The table below lists the maximum zone-centre phonon frequency without LO shift and minimum optical phonon frequency of 11 crystals of space group P3m1. All values were calculated with PBE in SIESTA.

```
crystal     max. phonon at Γ, no LO shift (cm⁻¹)  min. optical phonon at Γ (cm⁻¹)
CdGeN2                                       766                               86
AlGa2SbN2                                    680                               44
AlSbAsP                                      470                               41
Mg2Zn2SeS3                                   390                               46
GaInP2                                       340                               61
ZnHg2SeS2                                    287                               20
GaInAs2                                      237                               47
La2MgAu2Sn                                   234                               39
Zn2HgTe2Se                                   201                               23
GeSnPb2                                      180                               17
Cd2TeSe                                      176                               32
```

Crystals with a higher minimum optical phonon frequency tend to have a higher maximum zone-centre phonon frequency without LO shift as well. One exception is GaInP2. Its minimum optical phonon frequency of 61 cm⁻¹ exceeds the 44 cm⁻¹ of AlGa2SbN2, but its maximum zone-centre phonon frequency without LO shift (340 cm⁻¹) is lower than that of AlGa2SbN2 (680 cm⁻¹). For the 4 crystals that contain selenium, the mean minimum optical phonon frequency is 30 cm⁻¹. It is 48 cm⁻¹ for all other crystals. The minimum optical phonon frequency is highest for CdGeN2 (86 cm⁻¹). It is lowest for GeSnPb2 (17 cm⁻¹).